Crystals of two elements: calculated net spin moment per atom, density of states near the Fermi level and degree of spin polarisation near the Fermi level

This table gives the net spin moment per atom, density of states near the Fermi level and degree of spin polarisation near the Fermi level for 12 crystals of two elements. The values come from calculations with LDA, done in PySCF. Before these calculations, the structures were relaxed with PBE. The mean atomic mass follows directly from the formula. No calculation is needed for it.

```
crystal    structure  net moment per atom (μB)  mean atomic mass (u)  DOS within 0.2 eV of the Fermi level (states/eV per atom)  degree of spin polarisation (%)
FeSi       NiAs type                       0.4                  42.0                                                       0.73                             18.9
FeSi     zinc blende                       0.6                  42.0                                                       1.63                             71.0
CoRu           P-3m1                       0.7                  80.0                                                       1.05                             13.9
FeSi        P6_3/mmc                       0.8                  42.0                                                       1.03                             54.4
CoRu       CsCl type                       0.9                  80.0                                                       1.86                             49.5
TmN        rock salt                       1.0                  91.5                                                       3.79                             98.2
PrN        rock salt                       1.0                  77.5                                                       3.38                             99.2
LaCo5         P6/mmm                       1.2                  72.3                                                       1.66                             80.1
ErSb       rock salt                       1.4                 144.5                                                       8.45                             96.5
DyBi       rock salt                       2.5                 185.7                                                       3.49                             95.2
DyBi       CsCl type                       2.5                 185.7                                                       5.16                             79.8
TbTe         WC type                       3.5                 143.3                                                       3.94                             94.3
```

Of all crystals in the table, TbTe has the largest net spin moment per atom, at 3.5 μB. The smallest net spin moment per atom belongs to FeSi (NiAs type), at 0.4 μB. The density of states near the Fermi level and the net spin moment per atom tend to rise together. Where the density of states near the Fermi level is higher, the net spin moment per atom is mostly larger too. Compare FeSi (zinc blende) with FeSi (P6_3/mmc). The density of states near the Fermi level is higher for FeSi (zinc blende) (1.63 states/eV per atom) than for FeSi (P6_3/mmc) (1.03 states/eV per atom). Still, the net spin moment per atom of FeSi (zinc blende) is smaller, at 0.6 μB against 0.8 μB. The mean net spin moment per atom is 0.6 μB for the 3 crystals that contain silicon. It is 1.6 μB for the remaining crystals.